Below are calculated formation energy and net spin moment per atom for 10 crystals that contain europium. The calculations used PBEsol and ran in VASP. The mean atomic mass is simply worked out from the chemical formula, not from the calculations.

| crystal | structure | formation energy (eV/atom) | mean atomic mass (u) | net moment per atom (μB) |
|---|---|---|---|---|
| Eu4Te2SeS | P4/mmm | −1.858 | 122 | 3.479 |
| EuRh2SiAs | Cmcm | −1.005 | 92 | 1.373 |
| Eu2CuAgSb2 | P-6m2 | −0.738 | 120 | 2.329 |
| BaEuHf2O6 | P4/mmm | −3.445 | 74 | 0.700 |
| Eu2AgGe | Heusler | −0.539 | 121 | 3.398 |
| Eu3Sb5O12 | I-43m | −2.088 | 63 | 0.900 |
| EuIn2Bi2 | P-3m1 | −0.295 | 160 | 1.409 |
| EuAlPtGe2 | Imm2 | −0.794 | 104 | 1.351 |
| EuAlGa2Pt | Imm2 | −0.788 | 103 | 1.365 |
| Eu2CuAgAs2 | P-6m2 | −0.830 | 104 | 2.333 |

At the top for net spin moment per atom stands Eu4Te2SeS, with 3.479 μB. At the bottom stands BaEuHf2O6, with 0.700 μB. As a rule, the mean atomic mass goes up with the net spin moment per atom. It is a tendency, not a law. EuRh2SiAs and EuAlPtGe2 go against the trend. The net spin moment per atom is 1.373 μB for EuRh2SiAs and 1.351 μB for EuAlPtGe2. But the mean atomic mass is 92 u for EuRh2SiAs and 104 u for EuAlPtGe2, so it is lower for EuRh2SiAs. Split the table in two. The 3 crystals that contain silver average 2.687 μB in net spin moment per atom, the rest 1.511 μB.